Below are 11 sheets that contain tungsten with their layer spacing, energy above the bulk and band gap, each calculated with r2SCAN+D3(BJ) using the unnamed plane-wave code.

```json
[
  {"crystal": "W2Mo3Se7S3", "form": "2 layers", "layer spacing (Å)": 6.46, "energy above the bulk (J/m²)": 0.46, "band gap (eV)": 1.26},
  {"crystal": "NbW2S6", "form": "2 layers", "layer spacing (Å)": 6.06, "energy above the bulk (J/m²)": 0.51, "band gap (eV)": 0.00},
  {"crystal": "WMoSe3S", "form": "4 layers", "layer spacing (Å)": 6.47, "energy above the bulk (J/m²)": 0.49, "band gap (eV)": 0.58},
  {"crystal": "WMoTe4", "form": "3 layers", "layer spacing (Å)": 7.10, "energy above the bulk (J/m²)": 0.44, "band gap (eV)": 1.04},
  {"crystal": "Cu2WS4", "form": "4 layers", "layer spacing (Å)": 5.19, "energy above the bulk (J/m²)": 0.35, "band gap (eV)": 1.59},
  {"crystal": "WMoO4", "form": "3 layers", "layer spacing (Å)": 4.99, "energy above the bulk (J/m²)": 0.46, "band gap (eV)": 0.98},
  {"crystal": "Nb2W2MoS10", "form": "2 layers", "layer spacing (Å)": 6.05, "energy above the bulk (J/m²)": 0.50, "band gap (eV)": 0.00},
  {"crystal": "W2MoSeS5", "form": "2 layers", "layer spacing (Å)": 6.28, "energy above the bulk (J/m²)": 0.47, "band gap (eV)": 1.29},
  {"crystal": "W2TeS3", "form": "2 layers", "layer spacing (Å)": 6.60, "energy above the bulk (J/m²)": 0.52, "band gap (eV)": 0.67},
  {"crystal": "WMo2S6", "form": "4 layers", "layer spacing (Å)": 6.17, "energy above the bulk (J/m²)": 0.48, "band gap (eV)": 0.97},
  {"crystal": "ReW2MoS8", "form": "2 layers", "layer spacing (Å)": 6.14, "energy above the bulk (J/m²)": 0.47, "band gap (eV)": 0.00}
]
```

As a rule, the band gap is smaller where the energy above the bulk is higher, with some exceptions. The trend does not hold for W2TeS3 and ReW2MoS8. With 0.52 J/m² against 0.47 J/m², W2TeS3 has the higher energy above the bulk, and still its band gap, at 0.67 eV, is larger than that of ReW2MoS8, at 0.00 eV. A second exception is W2MoSeS5 against WMoTe4: W2MoSeS5 has the higher energy above the bulk (0.47 J/m² against 0.44 J/m²), yet its band gap of 1.29 eV is larger than the 1.04 eV of WMoTe4.